Listed below are 9 films that contain scandium together with their band gap, electron affinity and ionisation energy. All values were obtained from PBEsol calculations performed in GPAW 26.7.0.

| crystal | crystal structure | film | band gap (eV) | electron affinity (eV) | ionisation energy (eV) |
|---|---|---|---|---|---|
| ScInSe3(11-20) | P6_3/mmc | 8.6 Å | 1.1 | 4.19 | 5.256 |
| Sc2GaN3(10-10) | P-3m1 | 10.8 Å | 1.1 | 3.34 | 4.403 |
| Y2ScInN4(110) | P4mm | 4.7 Å | 0.9 | 2.52 | 3.400 |
| LuYSc3N5(100) | – | 10 Å, Lu at the surface | 0.2 | 3.15 | 3.400 |
| ScInCu2O4(010) | C2/m | 4.9 Å | 0.7 | 3.67 | 4.408 |
| ScBN2(11-20) | P3m1 | 9.1 Å | 1.1 | 1.50 | 2.616 |
| ScAl2B3N6(11-20) | – | 9 Å, Sc at the surface | 2.1 | 1.30 | 3.402 |
| ScInPN(11-20) | R3m | 3.8 Å | 1.9 | 3.45 | 5.343 |
| YSc2InN4(100) | I-4m2 | 9.3 Å | 1.0 | 2.77 | 3.775 |

In general, a higher ionisation energy is accompanied by a larger electron affinity, with some exceptions. ScAl2B3N6(11-20) and Y2ScInN4(110) run against the tendency: with an ionisation energy of 3.402 eV against 3.400 eV, ScAl2B3N6(11-20) has the higher ionisation energy, whereas its electron affinity, 1.30 eV against 2.52 eV, is smaller. Of the crystals listed, ScInSe3(11-20) has the largest electron affinity (4.19 eV) and ScAl2B3N6(11-20) the smallest (1.30 eV).